Minimum direct gap and surface energy of films that contain magnesium

For 12 films that contain magnesium I computed the minimum direct gap and surface energy with PBEsol in Quantum ESPRESSO 7.5, and the results are collected in the table below.

| crystal | crystal structure | film | minimum direct gap (eV) | surface energy (J/m²) |
|---|---|---|---|---|
| Mg4ZnO5(110) | C2/m | 11.3 Å | 1.9 | 2.4 |
| MgV2O6(010) | C2/m | 5.2 Å | 2.6 | 0.4 |
| MgZnO2(010) | Pmc2_1 | 16.8 Å | 1.7 | 1.3 |
| MgZnCd2S4(11-20) | P3m1 | 10.0 Å | 2.1 | 0.4 |
| MgGeN2(010) | Pna2_1 | 9.9 Å | 2.2 | 1.8 |
| MgZn4O5(100) | I-4 | 7.2 Å | 1.4 | 1.8 |
| Mg3H2Cl4(100) | I4/mmm | 14.6 Å | 4.0 | 0.2 |
| MgTe(11-20) | wurtzite | 16.0 Å | 2.6 | 0.3 |
| Mg2ZnHgSe4(010) | Cm | 10.5 Å | 1.6 | 0.3 |
| Mg3ZnS4(11-20) | R-3m | 5.5 Å | 0.5 | 1.1 |
| MgGeO3(001) | Pnma | 7.4 Å | 1.9 | 1.4 |
| MgSb2(010) | P2_1/m | 8.1 Å | 0.6 | 0.3 |

Sorting by surface energy tells little about the minimum direct gap here, as the two do not appear to be related.